Table entries give the band gaps for 10 crystals of three elements. These values come from LAK calculations carried out in VASP 6.6.1. The crystal structures had been relaxed with PBEsol before these calculations. The mean atomic mass requires no calculation of the crystal. It is fixed by the composition.

| crystal | mean atomic mass (u) | band gap (eV) |
|---|---|---|
| Mo2AsP3 (Cm) | 60 | 0.0 |
| In2AuSb3 (Cm) | 132 | 0.0 |
| AlSbO4 (P3_121) | 35 | 3.4 |
| Al4As3N (P-43m) | 43 | 0.5 |
| KLaSb (Imm2) | 100 | 0.0 |
| Al2InN3 (Immm) | 35 | 3.6 |
| MnCdTe2 (Pmmm) | 106 | 0.0 |
| W2MoO9 (P4/mmm) | 51 | 0.3 |
| Nb4NiSi (P4/mcc) | 76 | 0.0 |
| HfTi3O8 (C222) | 38 | 2.9 |

A higher mean atomic mass usually goes together with a smaller band gap in this table. A mean band gap of 2.5 eV is found for the 3 crystals that contain aluminium. The rest of the table gives a mean of 0.5 eV.